Using PBE in GPAW, we calculated the surface energy, electron affinity and minimum direct gap of 10 films with (001) faces that contain selenium, which the table below summarizes.

```
crystal	crystal structure	film	surface energy (J/m²)	electron affinity (eV)	minimum direct gap (eV)
PtSnSe(001)	P2_13	12.7 Å	0.753	4.6	0.510
CdSe2(001)	Pa-3	13.5 Å	0.170	4.3	0.856
Bi2Se3(001)	Pnma	5.7 Å	0.238	4.4	0.955
PbSe(001)	rock salt	12.4 Å	0.151	3.5	1.004
KSbSe2(001)	P2/c	18.8 Å	0.118	3.8	1.093
Na3PSe4(001)	P-42_1c	11.2 Å	0.226	3.9	1.530
BaAg2SnSe4(001)	I222	4.3 Å	0.225	4.0	1.587
NaBiSe2(001)	Fd-3m	12.1 Å	0.211	3.4	1.697
KNaSe(001)	Pnma	8.8 Å	0.296	1.6	1.773
CaSe(001)	rock salt	17.9 Å	0.366	2.6	2.189
```

The surface energy spans from 0.118 J/m² for KSbSe2(001) to 0.753 J/m² for PtSnSe(001). The minimum direct gap and the surface energy show no clear relation in this set.